Values of distance to the site's neighbours, change in volume per atom and maximum gap near the Fermi level for 17 point defects in crystals that contain germanium follow. They were calculated with PBEsol in VASP 6.6.1.

```json
[
  {"crystal": "BeCdGe2P4", "crystal structure": "I-4", "defect": "Pb-doped, cell of 40 atoms", "mean distance to neighbours (Å)": 2.596, "change in volume (%)": 1.638, "max. gap near the Fermi level (eV)": 0.738},
  {"crystal": "Si14GeSn", "crystal structure": "P-42m", "defect": "Sb-doped, cell of 32 atoms", "mean distance to neighbours (Å)": 2.593, "change in volume (%)": 1.425, "max. gap near the Fermi level (eV)": 0.212},
  {"crystal": "Si2Ge3Sn", "crystal structure": "Cm", "defect": "25% Al", "mean distance to neighbours (Å)": 2.495, "change in volume (%)": 1.481, "max. gap near the Fermi level (eV)": 0.253},
  {"crystal": "Zr3GeO8", "crystal structure": "Cmmm", "defect": "Cl-doped, cell of 24 atoms", "mean distance to neighbours (Å)": 2.480, "change in volume (%)": 4.764, "max. gap near the Fermi level (eV)": 2.281},
  {"crystal": "SiGeSn2O8", "crystal structure": "I-4", "defect": "6.25% Cl", "mean distance to neighbours (Å)": 2.391, "change in volume (%)": 9.129, "max. gap near the Fermi level (eV)": 0.797},
  {"crystal": "Zn2SiGeN4", "crystal structure": "Pc", "defect": "12.5% S", "mean distance to neighbours (Å)": 2.312, "change in volume (%)": 8.989, "max. gap near the Fermi level (eV)": 1.769},
  {"crystal": "Si2Ge3SnN8", "crystal structure": "Imm2", "defect": "Bi-doped, cell of 28 atoms", "mean distance to neighbours (Å)": 2.242, "change in volume (%)": 6.641, "max. gap near the Fermi level (eV)": 0.576},
  {"crystal": "Si4GeC5", "crystal structure": "I-4", "defect": "In-doped, cell of 40 atoms", "mean distance to neighbours (Å)": 2.149, "change in volume (%)": 1.619, "max. gap near the Fermi level (eV)": 1.419},
  {"crystal": "Si3GeC4", "crystal structure": "P3m1", "defect": "8.33% In", "mean distance to neighbours (Å)": 2.123, "change in volume (%)": 3.042, "max. gap near the Fermi level (eV)": 1.599},
  {"crystal": "GeSn3O8", "crystal structure": "Pmmm", "defect": "Ga-doped, cell of 24 atoms", "mean distance to neighbours (Å)": 2.019, "change in volume (%)": -1.756, "max. gap near the Fermi level (eV)": 1.009},
  {"crystal": "Si2GeSnO8", "crystal structure": "Immm", "defect": "Ga-doped, cell of 48 atoms", "mean distance to neighbours (Å)": 1.945, "change in volume (%)": -1.243, "max. gap near the Fermi level (eV)": 2.623},
  {"crystal": "GeO2", "crystal structure": "P4_2/mnm", "defect": "Ti-doped, cell of 24 atoms", "mean distance to neighbours (Å)": 1.939, "change in volume (%)": 1.423, "max. gap near the Fermi level (eV)": 1.835},
  {"crystal": "Ge3N4", "crystal structure": "I-43d", "defect": "12.5% O", "mean distance to neighbours (Å)": 1.929, "change in volume (%)": 3.430, "max. gap near the Fermi level (eV)": 0.839},
  {"crystal": "SiGeO4", "crystal structure": "Cmmm", "defect": "12.5% Ga, −2.25% biaxial strain in the (001) plane", "mean distance to neighbours (Å)": 1.913, "change in volume (%)": 0.222, "max. gap near the Fermi level (eV)": 3.492},
  {"crystal": "TiSiGe2N4O2", "crystal structure": "P1", "defect": "12.5% C", "mean distance to neighbours (Å)": 1.911, "change in volume (%)": 1.510, "max. gap near the Fermi level (eV)": 1.460},
  {"crystal": "Si2GeN4", "crystal structure": "I-42d", "defect": "Ga-doped, cell of 28 atoms", "mean distance to neighbours (Å)": 1.900, "change in volume (%)": 2.116, "max. gap near the Fermi level (eV)": 3.120},
  {"crystal": "In2SiGeO7", "crystal structure": "Cm", "defect": "H-doped, cell of 33 atoms", "mean distance to neighbours (Å)": 1.896, "change in volume (%)": 2.274, "max. gap near the Fermi level (eV)": 2.469}
]
```

In most cases a crystal with a larger maximum gap near the Fermi level has a smaller distance to the site's neighbours. The trend does not hold for Cl-doped Zr3GeO8 and Ge3N4 with 12.5% O. Cl-doped Zr3GeO8 has the larger maximum gap near the Fermi level, 2.281 eV against 0.839 eV, but its distance to the site's neighbours is larger, 2.480 Å against 1.929 Å.